### How films that contain aluminium compare in band gap and electron affinity

Each of the 15 films that contain aluminium in this table has its band gap and electron affinity from a PBE+D4 calculation run in CP2K. These calculations start from structures that had already been relaxed with PBE.

\begin{tabular}{lrrrr}
\hline
crystal & crystal structure & film & band gap (eV) & electron affinity (eV) \\
\hline
Al2CS(11-20) & R-3m & 6.4 Å & 0.473 & 4.272 \\
AlGaO3(0001) & R-3 & 13.4 Å & 3.513 & 3.205 \\
Al3AsN2(100) & – & 10 Å, As at the surface & 1.326 & 3.868 \\
Al4InAs2P3(010) & Cm & 4.0 Å & 2.084 & 3.828 \\
AlGa3SbAs3(11-20) & P3m1 & 10.3 Å & 0.962 & 3.830 \\
AlAs(110) & zinc blende & 4.1 Å & 1.983 & 3.783 \\
Al9SbAs2N6(100) & – & 10 Å, Sb at the surface & 1.315 & 3.863 \\
Al8BiSbAs4P2(11-20) & – & 8 Å, Bi at the surface & 0.934 & 4.153 \\
AlN(110) & rock salt & 10.1 Å & 1.087 & 3.581 \\
AlGa2As3(11-20) & P3m1 & 10.2 Å & 0.861 & 4.063 \\
Al2InAs2P(100) & Imm2 & 6.1 Å & 0.462 & 4.921 \\
Al4SbAsP2(010) & Cm & 8.1 Å & 1.148 & 4.300 \\
AlGa4P5(100) & Imm2 & 5.8 Å & 0.551 & 5.067 \\
Al2O3(10-11) & R-3c & 7.9 Å & 3.622 & 3.675 \\
Al5As3P2(11-20) & R3m & 8.0 Å & 1.274 & 4.170 \\
\hline
\end{tabular}

No other crystal in the table reaches the band gap of Al2O3(10-11), 3.622 eV, and none falls below that of Al2InAs2P(100), 0.462 eV. In most rows, electron affinity and band gap pull in opposite directions: a larger electron affinity usually comes with a smaller band gap. Al3AsN2(100) and AlN(110) do not fit the pattern. The electron affinity of Al3AsN2(100), 3.868 eV, is larger than that of AlN(110), 3.581 eV, but its band gap is larger: 1.326 eV versus 1.087 eV.